### A comparison of densities of states near the Fermi level among crystals of two elements

This screening covered 13 crystals of two elements. Their densities of states near the Fermi level were computed with PBE+D3(BJ) in Quantum ESPRESSO and are collected in the table. Before these calculations, all structures were relaxed with a different method, PBEsol. The mean atomic mass depends only on the formula, so it is not a result of the calculations.

| crystal | mean atomic mass (u) | DOS within 0.2 eV of the Fermi level (states/eV per atom) |
|---|---|---|
| Li4Mg (C2/m) | 10.41 | 0.501 |
| In3Sn2 (Fmmm) | 116.38 | 0.507 |
| ZnCu (CsCl type) | 64.46 | 0.244 |
| SnC (rock salt) | 65.36 | 0.420 |
| CaBi2 (Cmcm) | 152.68 | 0.377 |
| LaC2 (I4/mmm) | 54.31 | 0.336 |
| MgAl (R-3m) | 25.64 | 0.415 |
| AgAu (NiAs type) | 152.42 | 0.273 |
| InSi (I-4m2) | 71.45 | 0.473 |
| AuO2 (I4_1/amd) | 76.32 | 0.367 |
| AgSn3 (P-6m2) | 116.00 | 0.454 |
| CaIn2 (P6_3/mmc) | 89.91 | 0.168 |
| AlAs (rock salt) | 50.95 | 0.402 |

- In3Sn2 has the highest density of states near the Fermi level in the set, at 0.507 states/eV per atom, while the lowest density of states near the Fermi level belongs to CaIn2, at 0.168 states/eV per atom.
- We see no consistent pattern linking density of states near the Fermi level to mean atomic mass among these crystals.
- Averaged over the 3 crystals that contain tin, the density of states near the Fermi level is 0.460 states/eV per atom. For the remaining crystals the mean is 0.356 states/eV per atom.
- With almost equal density of states near the Fermi level, 0.501 states/eV per atom for Li4Mg and 0.507 states/eV per atom for In3Sn2, the two crystals still differ clearly in mean atomic mass: 10.41 u and 116.38 u.